Each row of the table below is one of 12 crystals of space group R3m. The columns give the volume per atom and formation energy, which we calculated with PBEsol in VASP.

```
crystal      volume per atom (Å³)  formation energy (eV/atom)
Mg2Zn3Se4S                   23.2                       -0.91
ZrHf2AsC                     17.3                       -0.68
Al5AsP2N2                    16.5                       -0.57
Cd8TeSe4S3                   27.6                       -0.54
Al5As2P2N                    19.2                       -0.47
Ti5W3C4                      12.6                       -0.44
Al3Ga4InAs8                  23.4                       -0.33
V2Mn3Ga2Co                   11.6                       -0.31
Ga7P3N4                      14.8                       -0.28
Hg2SeS                       27.2                       -0.18
SbAs                         25.0                       -0.01
Si6GeC3                      13.8                        0.29
```

We also compared the formation energy with the volume per atom, but in this table the two showed no clear relation. Looking down the formation energy column, we found the largest value for Si6GeC3 (0.29 eV/atom) and the smallest for Mg2Zn3Se4S (-0.91 eV/atom).